The table below gives gap between filled and empty levels and maximum atomic spin moment for 14 point defects in crystals that contain hafnium. All values were obtained from LDA calculations carried out in VASP. The calculations start from structures that had been relaxed with PBE.

| crystal | crystal structure | defect | gap between filled and empty levels (eV) | max. spin moment of an atom (μB) |
|---|---|---|---|---|
| ZrHfO4 | P-4m2 | Zr vacancy, cell of 23 atoms | 0.0 | 0.54 |
| Zr3HfO8 | I-42m | Cu interstitial, cell of 25 atoms | 0.0 | 0.12 |
| HfO2 | P4_2/nmc | Hf vacancy, +1% biaxial strain in the (001) plane, cell of 23 atoms | 0.0 | 0.53 |
| Hf3TiO8 | I-42m | H interstitial, cell of 25 atoms | 0.0 | 0.48 |
| HfTiGe2O8 | I-4m2 | Ga-doped, cell of 24 atoms | 0.0 | 0.09 |
| HfSiGe2O8 | P2 | Ge vacancy (site 1 of 2), cell of 23 atoms | 0.0 | 0.48 |
| HfSeS | – | Se vacancy, sheet, cell of 35 atoms | 0.0 | 0.00 |
| HfTiPb2O6 | P4mm | In-doped, cell of 30 atoms | 0.1 | 0.37 |
| ZrHfSi2O8 | I-4 | Zr vacancy, cell of 59 atoms | 0.1 | 0.36 |
| ZrHfGe2O8 | I-4 | Ge vacancy (site 2 of 2), cell of 23 atoms | 0.1 | 0.57 |
| HfSn3O8 | P2/m | 12.5% N | 0.2 | 0.57 |
| HfTiSi2O8 | I-4m2 | N-doped, cell of 36 atoms | 0.2 | 0.49 |
| ZrHf3O8 | P1 | P-doped, cell of 24 atoms | 0.3 | 0.30 |
| HfTiO4 | I-4m2 | N-doped, cell of 30 atoms | 0.6 | 0.46 |

The data give no clear sign that the gap between filled and empty levels depends on the maximum atomic spin moment.